The table below lists 15 films that contain sulfur with their ionisation energy, minimum direct gap and electron affinity. All values were calculated with WC in GPAW 26.7.0. We did not relax the structures with the same method. They had already been relaxed with r2SCAN.

```
crystal           crystal structure    film  ionisation energy (eV)  minimum direct gap (eV)  electron affinity (eV)
BeS(110)                zinc blende  15.5 Å                     6.4                     4.44                     2.2
MgS(10-10)                 wurtzite  13.9 Å                     6.4                     3.12                     3.3
TiSnS4(110)                    Imma   7.5 Å                     6.2                     0.62                     5.6
MgZnSeS(11-20)                  R3m   8.1 Å                     6.1                     2.48                     3.6
Zn2BeSeS2(11-20)               P3m1   7.5 Å                     6.0                     2.66                     3.3
Zn4TeSe2S(100)                I-42m   5.7 Å                     5.8                     2.05                     3.7
YTlS2(11-20)                   R-3m   4.0 Å                     5.5                     2.47                     3.0
Cd3TeSeS(100)                  Imm2   4.4 Å                     5.4                     1.63                     3.8
GaCuS2(110)                   I-42d   7.5 Å                     5.4                     1.46                     3.9
Ag2S3(100)                     Fdd2  15.0 Å                     5.3                     0.96                     4.4
MgS2(11-20)                    R-3m   9.8 Å                     5.0                     1.22                     3.9
CuAsS(010)                     Pnma   5.6 Å                     4.9                     0.90                     4.0
Tl3AsSe2S(010)                   Cm   9.6 Å                     4.6                     1.35                     3.3
PbS(001)                  rock salt   9.0 Å                     4.4                     0.98                     3.5
Pb2SeS(100)                  P4/nmm   8.6 Å                     4.4                     1.15                     3.3
```

Among these crystals, TiSnS4(110) has the largest electron affinity (5.6 eV) and BeS(110) the smallest (2.2 eV). If you compare pairs of crystals, the one with the larger electron affinity mostly has the smaller minimum direct gap. An example that breaks the pattern: Zn4TeSe2S(100) (electron affinity 3.7 eV, minimum direct gap 2.05 eV) and Pb2SeS(100) (electron affinity 3.3 eV, minimum direct gap 1.15 eV). Although the electron affinity of Zn4TeSe2S(100) is larger, its minimum direct gap is larger. A further counterexample: GaCuS2(110) has a larger electron affinity than PbS(001) (3.9 eV and 3.5 eV), yet the minimum direct gap of GaCuS2(110) is larger, at 1.46 eV against 0.98 eV for PbS(001).